We calculated the volume per atom and density of 9 crystals of space group I4_1/amd that contain oxygen with MACE-MPA-0, using MACE, and collect the values below.

```
crystal	volume per atom (Å³)	density (g/cm³)
Cu2PbO2	15.436	7.9
LuNbO4	14.385	6.4
DyNbO4	15.109	5.9
Cu4O3	12.344	5.8
GdNbO4	15.553	5.6
ScSbO4	13.414	4.8
ScAsO4	12.116	4.2
ScPO4	10.926	3.5
ScNO4	9.989	3.4
```

The density and the volume per atom tend to move together. Where the density is higher, the volume per atom is mostly larger too. Compare LuNbO4 and GdNbO4: the density is 6.4 g/cm³ for LuNbO4 and 5.6 g/cm³ for GdNbO4, while the volume per atom is 14.385 Å³ and 15.553 Å³. Against the tendency, the volume per atom of LuNbO4 is smaller. To obtain density, divide the mean atomic mass by the volume per atom. When these are given in u and Å³, a factor of 1.6605 yields g/cm³. The mean volume per atom is 11.611 Å³ for the 4 crystals that contain scandium and 14.565 Å³ for the remaining ones. The volume per atom is largest for GdNbO4 at 15.553 Å³ and smallest for ScNO4 at 9.989 Å³.